For each of 11 point defects in crystals that contain nickel, distance to the site's neighbours, density of states near the Fermi level and change in volume per atom are given. These were obtained with PBEsol, run in VASP 6.6.1.

```
crystal     crystal structure                      defect  mean distance to neighbours (Å)  DOS within 0.4 eV of the Fermi level (states/eV per atom)  change in volume (%)
FeNiAs4                  R-3m  Al-doped, cell of 24 atoms                           2.6380                                                        0.5                 3.759
Ni3PdSi4                   Pm                    16.7% Zn                           2.5936                                                        0.3                 3.355
FeCo3Ni3Pt               Pmm2                    16.7% Ir                           2.5539                                                        1.2                 2.503
Ca2Ni6P5               I4/mmm                      10% As                           2.3612                                                        0.6                 1.551
Al3Ni                   P-6m2                      25% Cu                           2.4977                                                        0.4                 0.974
NiPd2PtSi4                 Pm                    12.5% Au                           2.7058                                                        0.3                 0.949
Fe2NiPd                P4/mmm                    12.5% Co                           2.5658                                                        0.8                -0.028
NiGe                     Pnma                      25% Fe                           2.5446                                                        0.4                -0.673
NiIrSi2                Pmn2_1                      25% Cu                           2.5461                                                        0.2                -1.386
Ni3Sn2S2                 R-3m  Ti-doped, cell of 28 atoms                           2.6738                                                        0.6                -2.046
NiRu2                   P-3m1                      25% Co                           2.5449                                                        1.4                -3.807
```

Al-doped FeNiAs4 has the largest change in volume per atom in the table, at 3.759 %. NiRu2 with 25% Co has the smallest, at -3.807 %. No clear relation between the change in volume per atom and the density of states near the Fermi level is seen in this table.